**Debye temperature and bulk modulus in a set of crystals of space group I-42d**

The table lists 11 crystals of space group I-42d with their Debye temperature and bulk modulus, calculated with MACE-MPA-0 in MACE 0.3.16.

| crystal | elastic Debye temperature (K) | bulk modulus (GPa) |
|---|---|---|
| B2TeC | 630.0 | 173.3 |
| ZrHf3O8 | 334.7 | 161.9 |
| AlAgO2 | 297.1 | 98.2 |
| MgSiAs2 | 311.1 | 68.6 |
| CuSnP2 | 266.2 | 62.2 |
| MgGeAs2 | 253.5 | 56.2 |
| MgSnAs2 | 213.8 | 53.1 |
| ZnCdSe2 | 207.8 | 47.0 |
| La4Sn2Pb | 185.7 | 36.0 |
| LiGaSe2 | 239.2 | 31.4 |
| NaGaSe2 | 163.9 | 28.0 |

Comparing any two crystals, the one with the higher Debye temperature usually has the higher bulk modulus too. For LiGaSe2 and ZnCdSe2, the Debye temperature is 239.2 K and 207.8 K, and the bulk modulus is 31.4 GPa and 47.0 GPa. Here the crystal with the higher Debye temperature has the lower bulk modulus, against the tendency. Among these crystals, NaGaSe2 has the lowest Debye temperature, 163.9 K, while that of B2TeC is highest, 630.0 K. One element descends its group in the series MgSiAs2 311.1 K, MgGeAs2 253.5 K, MgSnAs2 213.8 K, and the Debye temperature becomes smaller at each step.